This report covers 19 crystals of four elements. For each of them I calculated the Young's modulus and bulk modulus with PET-MAD-S 1.6 in UPET 0.3.1, and the table gives the values.

```
crystal      structure  Young's modulus (GPa)  bulk modulus (GPa)
Si9GePb2C12       P3m1                  350.5              195.49
Sr2VAlO6         Fm-3m                  309.5              184.31
HfTiIr2Si4          Pm                  117.9              126.86
ZrHfTi6N8         P2/m                  369.9              243.38
Al3In2SbAs4        R3m                   76.7               59.26
Co2PdPtO4         P2/m                  273.1              240.07
Al12SbAs8P3         Cm                  101.5               68.12
AgAu3PtIr         P4mm                   91.6              145.74
Ga2CuSnN4        P-6m2                  182.8              178.68
Zr2CuAuSi4       P-4m2                  189.4              122.06
CdAg2SiSe4         I-4                   34.0               50.72
AlGaIn2S6           R3                   76.5               84.29
GaIn3AsN3           Pm                  109.8              108.59
MgPbTeSe          Pmm2                   44.4               32.70
ZnPb2TeSe2      I4/mmm                   43.6               45.06
NaAsNF             R3m                   78.8               70.11
TaWMoP3             Cm                  296.2              202.14
Cd4BiAsCl2        P3m1                   15.4               27.51
Cs4PdPtC4        P-3m1                   31.2               33.75
```

Among these results, Cd4BiAsCl2 has the lowest Young's modulus (15.4 GPa) and ZrHfTi6N8 the highest Young's modulus (369.9 GPa). I see a general tendency for a higher bulk modulus to go with a higher Young's modulus. I note an exception in Co2PdPtO4 compared with Si9GePb2C12: its bulk modulus is higher (240.07 GPa versus 195.49 GPa), while its Young's modulus is lower (273.1 GPa versus 350.5 GPa). I split the table: the mean Young's modulus is 40.7 GPa for the 3 crystals that contain selenium and 166.9 GPa for the remaining ones.

Whether all of these crystals can actually be made is not shown by calculations like these, and some of them exist only on paper.